# Calculated electron affinity, minimum direct gap and ionisation energy of films that contain oxygen

Listed below are 10 films that contain oxygen with their electron affinity, minimum direct gap and ionisation energy, all calculated with r2SCAN using VASP. Before these calculations, the structures were relaxed with PBEsol.

```
crystal	crystal structure	film	electron affinity (eV)	minimum direct gap (eV)	ionisation energy (eV)
SrO(110)	rock salt	3.6 Å	1.007	2.265	3.27
KLaTiO4(100)	P4/nmm	9.5 Å	1.758	2.962	4.68
Bi2SeO2(101)	I4/mmm	3.7 Å	3.274	2.349	5.26
MgO(001)	rock salt	8.4 Å	1.230	4.249	5.48
HfO2(001)	I4_1/amd	13.1 Å	2.055	4.248	6.15
TaVO5(010)	P2_1/m	9.3 Å	5.213	1.435	6.64
GaInO3(10-11)	R-3	8.6 Å	4.973	1.744	6.72
ZrO2(001)	rutile	6.5 Å	2.261	4.583	6.76
SnO2(10-10)	P3_121	7.6 Å	5.430	1.804	7.23
NbGaO4(110)	C2/m	10.8 Å	3.649	3.900	7.49
```

A higher ionisation energy mostly goes with a larger electron affinity in this table. HfO2(001) has a higher ionisation energy than Bi2SeO2(101), 6.15 eV against 5.26 eV. Its electron affinity is nevertheless smaller, 2.055 eV against 3.274 eV.